# Computed values for films with (111) faces: surface energy and mean nearest-neighbour distance

The table summarizes MACE-MPA-0 results from MACE 0.3.16 for the surface energy and mean nearest-neighbour distance of 12 films with (111) faces.

```
crystal,crystal structure,film,surface energy (J/m²),mean nearest-neighbour distance (Å)
Cs2WCl6(111),Fm-3m,18.3 Å,0.07,2.70
Li2O(111),antifluorite,13.2 Å,0.43,2.00
Mo(111),bcc,4.5 Å,3.05,2.47
W(111),bcc,10.9 Å,3.99,2.66
Au(111),fcc,9.4 Å,0.69,2.94
FeSi2(111),fluorite,15.6 Å,1.17,2.30
Cu3Ag(111),Cu3Au type,4.3 Å,0.96,2.56
ZnPt3(111),Cu3Au type,4.5 Å,1.46,2.72
Pd(111),fcc,8.9 Å,1.35,2.80
CoSi2(111),fluorite,9.3 Å,1.50,2.30
Al(111),fcc,7.0 Å,0.77,2.86
Ni(111),fcc,6.1 Å,2.38,2.46
```

Knowing the surface energy of a crystal here tells us little about its mean nearest-neighbour distance. The surface energy spans from 0.07 J/m² for Cs2WCl6(111) up to 3.99 J/m² for W(111).